For 7 crystals of space group I4/mmm we tabulate the band gap and density. These are computed results, obtained with TPSS using VASP.

| crystal | band gap (eV) | density (g/cm³) |
|---|---|---|
| TaGa3 | 0.000 | 10.395 |
| HfCo2Si2 | 0.000 | 8.973 |
| Ba2ZnN2 | 0.517 | 5.421 |
| Ca2ZnN2 | 0.713 | 3.560 |
| Sr2ZnN2 | 0.748 | 4.649 |
| Ta2O5 | 1.740 | 5.449 |
| Mg3SeS2 | 2.660 | 3.186 |

There is a tendency, rather than a strict rule, for a higher density to accompany a smaller band gap. Compare Ta2O5 with Ca2ZnN2. The density is 5.449 g/cm³ for Ta2O5 and 3.560 g/cm³ for Ca2ZnN2, so Ta2O5 has the higher density, but its band gap is larger: 1.740 eV against 0.713 eV.